## Computed values of longitudinal speed of sound, elastic constant C12 and mean nearest-neighbour distance, crystals with the fluorite structure

The table below lists 17 crystals with the fluorite structure with their longitudinal speed of sound, elastic constant C12 and mean nearest-neighbour distance. All values were calculated with PET-OMat-S in UPET.

```
crystal  longitudinal speed of sound (km/s)  C12 (GPa)  mean nearest-neighbour distance (Å)
PtSn2                                  3.11      80.66                               2.8350
CuSn2                                  3.46      46.31                               2.8138
CoCu2                                  4.06     102.93                               2.3801
NiCu2                                  4.39     108.60                               2.3654
RuGe2                                  4.40     109.77                               2.5728
NiGe2                                  4.41      83.61                               2.4795
NiAs2                                  4.89      89.03                               2.5478
CoGe2                                  5.02      99.51                               2.4481
TiAl2                                  5.78      68.37                               2.6865
HfO2                                   6.13      91.23                               2.1959
CrH2                                   6.19     137.73                               1.7901
CeO2                                   6.19      93.36                               2.3656
NiSi2                                  6.37     123.48                               2.3509
MnAl2                                  6.41      68.14                               2.5606
NbH2                                   6.67     153.17                               1.9829
CoSi2                                  7.57     139.68                               2.3197
VH2                                    7.61     126.96                               1.8244
```

On the whole, a larger mean nearest-neighbour distance tends to come with a lower elastic constant C12. RuGe2 and HfO2 go against this tendency. With a mean nearest-neighbour distance of 2.5728 Å, RuGe2 is above HfO2 (2.1959 Å), while the elastic constant C12 of RuGe2, 109.77 GPa, is higher than that of HfO2, 91.23 GPa. The highest elastic constant C12 in the table belongs to NbH2, with 153.17 GPa, and the lowest to CuSn2, with 46.31 GPa.